Band gap and effective electron mass of crystals that contain indium

We calculated the band gap and effective electron mass of 12 crystals that contain indium with WC, using SIESTA 5.4.2, and list them in the table. All structures had been relaxed with PBE before the properties were calculated with a different method.

| crystal | structure | band gap (eV) | electron mass (mₑ) |
|---|---|---|---|
| Al2GaInO6 | R3 | 2.9 | 0.28 |
| Sc2InN3 | Immm | 1.1 | 0.40 |
| AlGaIn2O6 | R3 | 1.7 | 0.20 |
| Al2Ga2InAs4P | Cm | 0.7 | 0.06 |
| ScGaInN3 | Imm2 | 1.0 | 0.13 |
| Sc4GaInN6 | Pmmn | 0.9 | 0.40 |
| LuScIn2O6 | P-3m1 | 1.7 | 0.28 |
| LuIn3O6 | R3 | 1.6 | 0.21 |
| Sc4GaInN6 | Pmmm | 0.9 | 0.39 |
| AlInCu2O4 | C2/m | 0.8 | 0.47 |
| Sc2AlInN4 | P2/m | 1.4 | 0.50 |
| KInH2O2 | Amm2 | 1.1 | 0.59 |

The effective electron mass ranges from 0.06 mₑ for Al2Ga2InAs4P up to 0.59 mₑ for KInH2O2. In this table, the band gap and the effective electron mass show no clear relation to each other. If we separate the 6 crystals that contain gallium from the rest, their mean effective electron mass is 0.24 mₑ, compared with 0.41 mₑ for the rest.